The table below gives the Young's modulus and formation energy of 13 crystals of four elements, calculated with PBE in Quantum ESPRESSO.

\begin{tabular}{lrrr}
\hline
crystal & structure & Young's modulus (GPa) & formation energy (eV/atom) \\
\hline
NaLaPI & P4/mmm & 59.1 & -1.24 \\
MgIn4CdO8 & F-43m & 132.5 & -1.61 \\
TiAl5CoW & P4/mmm & 179.5 & -0.17 \\
Mg2ZrTiS6 & R3 & 83.0 & -1.38 \\
Al2GaInN4 & Pm & 234.7 & -0.73 \\
MgCdSeS & Pmm2 & 45.4 & -0.98 \\
Cs2CaHgF6 & Fm-3m & 46.9 & -2.72 \\
AlGaCu2O4 & C2/m & 179.0 & -1.66 \\
Zn4SiSnO8 & F-43m & 107.6 & -1.61 \\
Y2ScAlN4 & R-3m & 260.7 & -1.49 \\
RbMgScN2 & P-4m2 & 49.4 & -0.80 \\
MgZn2CdTe4 & P3m1 & 42.0 & -0.55 \\
Cs8BaPbBr12 & R-3 & 12.7 & -1.85 \\
\hline
\end{tabular}

Knowing the Young's modulus of a crystal here says little about its formation energy. The Young's modulus ranges from 12.7 GPa for Cs8BaPbBr12 to 260.7 GPa for Y2ScAlN4. On average, the Young's modulus is 213.5 GPa for the 4 crystals that contain aluminium, and 64.3 GPa for the rest. A similar Young's modulus does not mean a similar formation energy. For TiAl5CoW and AlGaCu2O4, the Young's modulus is 179.5 GPa and 179.0 GPa, while the formation energy is −0.17 eV/atom and −1.66 eV/atom.